Each row of the table is one of 10 crystals that contain tantalum. The columns give Fermi velocity, Debye temperature and elastic constant C13, calculated with PBE and the program VASP 6.6.1.

<table>
<tr><th>crystal</th><th>mean Fermi velocity (×10⁵ m/s)</th><th>elastic Debye temperature (K)</th><th>C13 (GPa)</th></tr>
<tr><td>TaNbGe2 (P4/mmm)</td><td>4.936</td><td>311.9</td><td>46</td></tr>
<tr><td>TaCrC2 (P4/mmm)</td><td>3.394</td><td>637.6</td><td>100</td></tr>
<tr><td>TaVC (P3m1)</td><td>2.576</td><td>481.6</td><td>122</td></tr>
<tr><td>Ta2SeC (P-6m2)</td><td>2.914</td><td>445.1</td><td>123</td></tr>
<tr><td>TaSi (I4_1md)</td><td>2.450</td><td>274.4</td><td>127</td></tr>
<tr><td>TaRuC2 (P4/mmm)</td><td>2.639</td><td>473.6</td><td>147</td></tr>
<tr><td>TaCu2Ru (P4/mmm)</td><td>3.480</td><td>319.6</td><td>159</td></tr>
<tr><td>TaNi2Ru (P4/mmm)</td><td>2.444</td><td>419.0</td><td>173</td></tr>
<tr><td>TaNbN (P3m1)</td><td>6.170</td><td>446.6</td><td>194</td></tr>
<tr><td>TaCoRu2 (P4/mmm)</td><td>3.620</td><td>424.1</td><td>222</td></tr>
</table>

Of all the crystals, TaCrC2 has the highest Debye temperature, with 637.6 K. At the other end stands TaSi, with 274.4 K. Sorting by the elastic constant C13 does not put the Debye temperature in any clear order. The two quantities appear unrelated here. We now average the Debye temperature over two groups. For the 4 crystals that contain carbon, the mean is 509.5 K. For all others it is 365.9 K.